Crystals of space group P1 that contain carbon: shear modulus, lattice parameter b, volume per atom and bulk modulus

Here you will find 6 crystals of space group P1 that contain carbon with their shear modulus, lattice parameter b, volume per atom and bulk modulus, each value calculated using PBEsol as implemented in the unnamed code.

| crystal | shear modulus (GPa) | b (Å) | volume per atom (Å³) | bulk modulus (GPa) |
|---|---|---|---|---|
| B3P2C6N | 294 | 4.780 | 7.4 | 293.3 |
| Si3GeSnC | 63 | 6.492 | 18.6 | 97.4 |
| Si4SnC | 63 | 6.409 | 18.0 | 100.6 |
| B3PC6N2 | 347 | 4.590 | 6.6 | 335.0 |
| Si6GeSn2C3 | 47 | 6.251 | 17.3 | 84.8 |
| Si6Ge3Sn2C | 49 | 6.699 | 20.5 | 81.8 |

Every crystal holds the same place whether you order the table by lattice parameter b or by volume per atom.